## Films with (110) faces and their ionisation energy and minimum direct gap

VASP 6.6.1 calculations with HSEsol supplied the ionisation energy and minimum direct gap of the 12 films with (110) faces tabulated below. Relaxed structures served as input, obtained beforehand with PBEsol.

| crystal | crystal structure | film | ionisation energy (eV) | minimum direct gap (eV) |
|---|---|---|---|---|
| HfTiO4(110) | I4_1md | 7.1 Å | 8.8 | 4.24 |
| NaCl(110) | rock salt | 21.8 Å | 7.3 | 5.69 |
| BaTe(110) | rock salt | 14.7 Å | 4.5 | 2.04 |
| GaAs(110) | zinc blende | 16.1 Å | 5.4 | 1.63 |
| Pb2SeS(110) | P4/mmm | 12.0 Å | 4.8 | 1.38 |
| Na2Ag5Br7(110) | – | 14 Å, Na at the surface | 5.4 | 2.69 |
| In3As2P(110) | C222_1 | 17.1 Å | 5.3 | 1.40 |
| AlSb(110) | zinc blende | 17.5 Å | 5.3 | 1.83 |
| Rb2Ag5Br7(110) | – | 14 Å, Rb at the surface | 2.8 | 2.05 |
| AlN(110) | rock salt | 8.6 Å | 5.4 | 2.19 |
| SiO2(110) | I-42d | 5.3 Å | 8.8 | 5.94 |
| Li3ICl2(110) | I4/mmm | 13.7 Å | 6.9 | 5.87 |

SiO2(110) shows the largest minimum direct gap in the table (5.94 eV), while Pb2SeS(110) shows the smallest (1.38 eV). Crystals with a higher ionisation energy tend to have a larger minimum direct gap as well.

Compared with Rb2Ag5Br7(110), In3As2P(110) has a higher ionisation energy, 5.3 eV against 2.8 eV. Even so, its minimum direct gap of 1.40 eV is smaller than that of Rb2Ag5Br7(110), 2.05 eV. Likewise, HfTiO4(110) has a higher ionisation energy than Li3ICl2(110) (8.8 eV compared with 6.9 eV), while its minimum direct gap is smaller, at 4.24 eV against 5.87 eV.